Calculated minimum direct gaps for crystals that contain oxygen

For 9 crystals that contain oxygen, minimum direct gaps were calculated with LDA (VWN) in FLEUR, and the table gives the results. The structures used here had been relaxed with PBEsol. Unlike the other columns, mean atomic mass is taken from the formula, not calculated.

```
crystal    structure  mean atomic mass (u)  minimum direct gap (eV)
SrHfO3           R3m                  62.8                     3.86
HfO2          rutile                  70.2                     3.83
BaSb2O6        P-31m                  53.0                     3.12
PbSb2O6        P-31m                  60.7                     2.31
WO3        ReO3 type                  58.0                     1.58
CdSnO3           R-3                  55.8                     1.16
In2O3           R-3c                  55.5                     1.13
Zn3CdO4        P-43m                  46.6                     0.27
La4AlCuO8       C2/m                  55.3                     0.26
```

Crystals with a larger minimum direct gap mostly have a higher mean atomic mass as well. The tendency fails for BaSb2O6 and CdSnO3: minimum direct gap 3.12 eV against 1.16 eV, mean atomic mass 53.0 u against 55.8 u. The crystal with the larger minimum direct gap, BaSb2O6, has the lower mean atomic mass. The minimum direct gap is largest for SrHfO3 and smallest for La4AlCuO8.